Calculations with revPBE in SIESTA give the mean nearest-neighbour distance, density of states near the Fermi level and formation energy of the 9 crystals that contain ruthenium shown in the table.

```
crystal	structure	mean nearest-neighbour distance (Å)	DOS within 0.2 eV of the Fermi level (states/eV per atom)	formation energy (eV/atom)
Ni2PtRuSi4	Pm	2.371	0.349	-0.531
Ba2NbRuO6	Fm-3m	2.204	0.349	-2.463
PdPt2RuSi4	Pm	2.453	0.369	-0.618
Ca2NbRuO6	I4/m	2.098	0.371	-2.410
BaRu2As2	I4/mmm	2.683	0.379	-0.665
BaRu2Bi2	I4/mmm	2.929	0.410	-0.041
NiRu3Si4	Pm	2.419	0.471	-0.524
SrRu2PbO6	Imm2	2.128	0.487	-1.323
TiNbRu2	P4/mmm	2.699	0.824	-0.493
```

Among these crystals the formation energy is highest for BaRu2Bi2 (-0.041 eV/atom) and lowest for Ba2NbRuO6 (-2.463 eV/atom). In most cases the formation energy is higher where the mean nearest-neighbour distance is larger.

BaRu2As2 departs from this: its mean nearest-neighbour distance is larger than that of Ni2PtRuSi4 (2.683 Å against 2.371 Å), yet its formation energy is lower (-0.665 eV/atom against -0.531 eV/atom). The mean nearest-neighbour distance of Ca2NbRuO6 (2.098 Å) is close to that of SrRu2PbO6 (2.128 Å), while the formation energy is -2.410 eV/atom and -1.323 eV/atom respectively.